Here are 9 crystals that contain niobium with their mean nearest-neighbour distance, formation energy and elastic constant C11. The values were calculated with PET-OMat-S, using UPET.

| crystal | structure | mean nearest-neighbour distance (Å) | formation energy (eV/atom) | C11 (GPa) |
|---|---|---|---|---|
| Hf2Ti2NbN5 | I4mm | 2.177 | -1.618 | 456.9 |
| Ta2Nb2WB5 | R-3m | 2.285 | -0.552 | 449.1 |
| Hf2TaNbCN3 | P4mm | 2.190 | -1.236 | 441.6 |
| TiNbVN3 | P3m1 | 2.134 | -1.234 | 434.2 |
| ZrTa2Nb2N5 | R-3m | 2.213 | -1.104 | 393.3 |
| TiNb3Al4Ru8 | R-3m | 2.649 | -0.661 | 358.3 |
| NbCoNiSi2 | I-4m2 | 2.353 | -0.559 | 280.6 |
| NbAlNiCu | P4mm | 2.549 | -0.282 | 216.0 |
| Nb3Cu | Cu3Au type | 2.879 | 0.147 | 100.9 |

The formation energy ranges from -1.618 eV/atom for Hf2Ti2NbN5 up to 0.147 eV/atom for Nb3Cu. The formation energy and the mean nearest-neighbour distance mostly move together in this table, with a higher formation energy usually meaning a larger mean nearest-neighbour distance. An example that does not fit is Ta2Nb2WB5, whose formation energy of -0.552 eV/atom is higher than the -0.661 eV/atom of TiNb3Al4Ru8, while its mean nearest-neighbour distance, at 2.285 Å, is smaller than the 2.649 Å of TiNb3Al4Ru8.